For 10 crystals of space group R32, we calculated the minimum direct gaps with GLLB-SC, using GPAW. The results are collected in the following table. The atomic positions and cell shapes were relaxed with PBE first. No calculation is involved in the mean atomic mass. It is fixed by the formula.

| crystal | mean atomic mass (u) | minimum direct gap (eV) |
|---|---|---|
| GaInO3 | 47 | 3.3 |
| AlGaO3 | 29 | 6.4 |
| SrGeO3 | 42 | 3.3 |
| GeO2 | 35 | 6.0 |
| SrSc2SnO6 | 39 | 3.3 |
| SiO2 | 20 | 10.0 |
| SnPbO3 | 75 | 2.9 |
| Be2TlBO3F2 | 35 | 8.4 |
| SnO2 | 50 | 4.8 |
| CO2 | 15 | 9.2 |

The mean atomic mass and the minimum direct gap tend to move in opposite directions: where the mean atomic mass is higher, the minimum direct gap is usually smaller. This does not hold for SnO2 and SrGeO3. The mean atomic mass of SnO2 is higher (50 u against 42 u), but its minimum direct gap of 4.8 eV is larger than the 3.3 eV of SrGeO3. SiO2 has the largest minimum direct gap of all entries (10.0 eV), while SnPbO3 has the smallest (2.9 eV).